Calculated with PBE0@PBE in GPAW 26.7.0, the band gaps of 15 crystals that contain antimony are set out below. Each structure had first been relaxed with LDA. The mean atomic mass requires no calculation, being determined by the formula.

| crystal | structure | mean atomic mass (u) | band gap (eV) |
|---|---|---|---|
| Na3TaSb2O9 | P-3m1 | 42 | 4.6 |
| TaAg3Sb2O9 | P-3m1 | 59 | 3.9 |
| AlSb | zinc blende | 74 | 2.4 |
| Al3Sb2As | Imm2 | 67 | 2.2 |
| Al3GaSbAs3 | Cm | 62 | 2.2 |
| Al4GaSb5 | Imm2 | 79 | 2.2 |
| Al2InSb3 | P3m1 | 89 | 2.1 |
| AlGaSbAs | R3m | 73 | 1.8 |
| SrLiSb | Pnma | 72 | 1.7 |
| B3SbAsP | P3m1 | 43 | 1.7 |
| AlGa3Sb4 | Amm2 | 90 | 1.7 |
| GaSb | zinc blende | 96 | 1.6 |
| GaAlSb2 | Cm | 85 | 1.5 |
| AlGaIn2Sb4 | Pmm2 | 102 | 1.5 |
| AlIn2SbAs2 | Imm2 | 88 | 1.3 |

The largest band gap in the table belongs to Na3TaSb2O9, at 4.6 eV, and the smallest to AlIn2SbAs2, at 1.3 eV. Where the band gap is larger, the mean atomic mass is generally lower. One departure from the tendency involves AlSb and B3SbAsP. Although AlSb has the larger band gap of the two, at 2.4 eV against 1.7 eV, its mean atomic mass of 74 u is higher than the 43 u of B3SbAsP. Of the crystals listed, 10 contain aluminium. Their mean band gap is 1.9 eV, compared with 2.7 eV for the others.